## On the shear modulus and longitudinal speed of sound of crystals of space group Pm-3m

For 12 crystals of space group Pm-3m, the shear modulus and longitudinal speed of sound were calculated in UPET with PET-MAD-S 1.6, and the table collects the results.

```
crystal      shear modulus (GPa)  longitudinal speed of sound (km/s)
Cs3KF4                      12.0                                3.16
Ba3CdF8                     21.5                                4.28
ZnSn3Te4                    23.4                                3.36
Li4Mg8GaAg3                 31.6                                4.99
BaSr3S4                     33.0                                5.01
Lu4Bi3P                     38.4                                3.31
Ge4Te3S                     38.9                                4.28
Y3InP4                      44.1                                5.44
Y3GaP4                      45.0                                5.74
Y3AlP4                      49.8                                6.09
Sc3InC                      81.6                                6.67
TaV3C4                     149.2                                7.37
```

At the top of the range in shear modulus stood TaV3C4 with 149.2 GPa, and at the bottom Cs3KF4 with 12.0 GPa. On the whole, the shear modulus rose with the longitudinal speed of sound, though not in every case. This did not hold for Ba3CdF8 and Lu4Bi3P. Ba3CdF8 had a higher longitudinal speed of sound (4.28 km/s, against 3.31 km/s for Lu4Bi3P), and yet its shear modulus was lower: 21.5 GPa against 38.4 GPa. For Y3AlP4 49.8 GPa, Y3GaP4 45.0 GPa, Y3InP4 44.1 GPa, the shear modulus went down with each step down the group.